### Calculated band gap, electronic permittivity, volume per atom and static permittivity for crystals of four elements

The table lists the band gap, electronic permittivity, volume per atom and static permittivity of 14 crystals of four elements, all calculated with r2SCAN+D3(BJ) in the unnamed code.

```json
[
  {"crystal": "La2MgGeO6", "structure": "R-3", "band gap (eV)": 4.89, "electronic relative permittivity": 4.386, "volume per atom (Å³)": 11.605, "static relative permittivity": 24.6},
  {"crystal": "TiZn2SnO6", "structure": "R3", "band gap (eV)": 3.22, "electronic relative permittivity": 4.832, "volume per atom (Å³)": 10.768, "static relative permittivity": 18.7},
  {"crystal": "Sc2GaInO6", "structure": "R3", "band gap (eV)": 4.03, "electronic relative permittivity": 4.309, "volume per atom (Å³)": 11.339, "static relative permittivity": 16.0},
  {"crystal": "Zr2SiGeO8", "structure": "I-4m2", "band gap (eV)": 5.28, "electronic relative permittivity": 4.007, "volume per atom (Å³)": 11.297, "static relative permittivity": 13.6},
  {"crystal": "Sc3GaIn2N6", "structure": "R3", "band gap (eV)": 2.01, "electronic relative permittivity": 6.258, "volume per atom (Å³)": 13.993, "static relative permittivity": 12.5},
  {"crystal": "Sc3Ga2InN6", "structure": "R3", "band gap (eV)": 2.27, "electronic relative permittivity": 6.165, "volume per atom (Å³)": 13.329, "static relative permittivity": 12.4},
  {"crystal": "AlGa4InP6", "structure": "R3", "band gap (eV)": 1.74, "electronic relative permittivity": 8.929, "volume per atom (Å³)": 20.871, "static relative permittivity": 11.0},
  {"crystal": "SrBiAsO6", "structure": "P312", "band gap (eV)": 2.25, "electronic relative permittivity": 3.820, "volume per atom (Å³)": 14.063, "static relative permittivity": 10.9},
  {"crystal": "MgZnCd2Te4", "structure": "I-4", "band gap (eV)": 1.80, "electronic relative permittivity": 6.800, "volume per atom (Å³)": 32.490, "static relative permittivity": 9.5},
  {"crystal": "Zn4CdSe4S", "structure": "Imm2", "band gap (eV)": 1.71, "electronic relative permittivity": 6.232, "volume per atom (Å³)": 22.834, "static relative permittivity": 9.3},
  {"crystal": "Al3Ga2InN6", "structure": "P31m", "band gap (eV)": 2.68, "electronic relative permittivity": 4.968, "volume per atom (Å³)": 11.409, "static relative permittivity": 9.2},
  {"crystal": "SrPtTeO6", "structure": "P312", "band gap (eV)": 2.74, "electronic relative permittivity": 4.067, "volume per atom (Å³)": 14.069, "static relative permittivity": 8.6},
  {"crystal": "Mg2SiGeN4", "structure": "I-4", "band gap (eV)": 4.09, "electronic relative permittivity": 4.404, "volume per atom (Å³)": 11.002, "static relative permittivity": 8.5},
  {"crystal": "K2MgZnF6", "structure": "Fm-3m", "band gap (eV)": 6.61, "electronic relative permittivity": 2.131, "volume per atom (Å³)": 12.771, "static relative permittivity": 6.8}
]
```

The electronic permittivity and the band gap mostly move in opposite directions in this table. The tendency fails for Mg2SiGeN4 against SrBiAsO6: the electronic permittivity of Mg2SiGeN4 is higher (4.404 versus 3.820), and still its band gap is larger (4.09 eV versus 2.25 eV). A similar electronic permittivity does not guarantee a similar band gap: Zr2SiGeO8 and SrPtTeO6 give 4.007 and 4.067, but 5.28 eV and 2.74 eV.